Effective electron mass, band gap and volume per atom: results for crystals that contain antimony

This table covers 13 crystals that contain antimony. Listed are effective electron mass, band gap and volume per atom, calculated at the MS2 level with GPAW.

\begin{tabular}{lrrr}
\hline
crystal & electron mass (mₑ) & band gap (eV) & volume per atom (Å³) \\
\hline
VFeSb (half-Heusler) & 0.618 & 0.80 & 15.70 \\
Li3Sb (Fm-3m) & 0.356 & 0.92 & 17.21 \\
B2SbP (P-4m2) & 0.342 & 0.89 & 14.44 \\
Al3SbAs2 (I-4m2) & 0.340 & 1.50 & 24.95 \\
TaFeSb (half-Heusler) & 0.337 & 0.89 & 16.94 \\
NbFeSb (half-Heusler) & 0.328 & 0.73 & 17.03 \\
BSb (zinc blende) & 0.316 & 0.85 & 17.77 \\
AlSb (zinc blende) & 0.315 & 1.52 & 29.27 \\
Al4Sb2AsP (I-42m) & 0.240 & 1.09 & 25.26 \\
K3Sb (Fm-3m) & 0.162 & 1.29 & 37.71 \\
Al2SbAs (P3m1) & 0.146 & 0.91 & 26.03 \\
InAlSb2 (P3m1) & 0.105 & 0.81 & 31.68 \\
GaSb (zinc blende) & 0.025 & 0.43 & 28.52 \\
\hline
\end{tabular}

The table shows a tendency for volume per atom to be smaller where effective electron mass is larger. Compare K3Sb and GaSb: K3Sb has the larger effective electron mass (0.162 mₑ, 0.025 mₑ), yet its volume per atom of 37.71 Å³ is larger than that of GaSb, 28.52 Å³.